In the following table, 11 point defects in crystals that contain carbon are compared by their distance to the site's neighbours and change in volume per atom, as calculated with PET-OMAD-S in UPET.

```
crystal,crystal structure,defect,mean distance to neighbours (Å),change in volume (%)
Si7Ge3C4,Imm2,12.5% N,1.93,-1.875
Ti2TaSi3C6,P3m1,4.17% N,1.98,-0.429
Si3Ge3Sn2C2,Cm,"N-doped, cell of 30 atoms",1.81,0.134
Ti2Ta2NbC5,R3m,16.7% Hf,2.24,0.751
Ti4Mo4C5,Cm,"Mg-doped, cell of 26 atoms",2.26,0.799
Si3GeSnC3,Pm,16.7% B,2.00,1.846
Hf2CN,C2,"S-doped, cell of 36 atoms",2.45,2.203
Ta3CN2,P-6m2,"Sb-doped, cell of 24 atoms",2.38,2.272
Re2C,P6_3/mmc,"S-doped, cell of 24 atoms",2.26,2.705
SiC,P6_3mc,16.7% B,2.00,3.344
Si8GeC3,P3m1,"P-doped, cell of 36 atoms",2.33,3.804
```

Values of the change in volume per atom extend from 3.804 % in the case of P-doped Si8GeC3 to -1.875 % in the case of Si7Ge3C4 with 12.5% N. A larger distance to the site's neighbours tends to go with a larger change in volume per atom, although the relation is not strict. Compared with SiC with 16.7% B, Mg-doped Ti4Mo4C5 has a larger distance to the site's neighbours (2.26 Å versus 2.00 Å) but a smaller change in volume per atom (0.799 % versus 3.344 %), contrary to the general pattern. Ti2TaSi3C6 with 4.17% N and SiC with 16.7% B have nearly the same distance to the site's neighbours (1.98 Å and 2.00 Å), but their change in volume per atom differs clearly: -0.429 % against 3.344 %.